## Survey of ionisation energy, electron affinity and band gap across films that contain gallium

For 8 films that contain gallium, the ionisation energy, electron affinity and band gap were calculated with PBEsol using GPAW, and the results are collected in the table below. Prior to these calculations, all structures had been relaxed using PBE.

```
crystal,crystal structure,film,ionisation energy (eV),electron affinity (eV),band gap (eV)
GaIn2As3(100),Imm2,4.3 Å,5.1,3.6,1.5
GaN(110),zinc blende,11.2 Å,5.8,4.4,1.5
Ga5SbP4(100),Imm2,8.0 Å,5.2,4.1,1.1
GaAs(10-10),wurtzite,7.0 Å,5.0,4.0,1.1
Al4GaP5(100),I-4,17.4 Å,5.5,4.6,0.9
GaInAs2(11-20),R3m,6.3 Å,5.0,4.6,0.4
GaSb(110),–,"11 Å, Sb at the surface",4.6,4.2,0.4
Al10Ga5Sb6As9(100),–,"10 Å, Sb at the surface",4.7,4.4,0.3
```

There is a general tendency for the ionisation energy to be higher where the band gap is larger, although the pattern is not strict. GaIn2As3(100) and Al4GaP5(100) illustrate an exception: the band gap of GaIn2As3(100) (1.5 eV) is larger than that of Al4GaP5(100) (0.9 eV), but the ionisation energy of GaIn2As3(100) (5.1 eV) is lower than that of Al4GaP5(100) (5.5 eV). Averaged over the 3 crystals that contain antimony, the band gap is 0.6 eV. For the remaining crystals the average is 1.1 eV.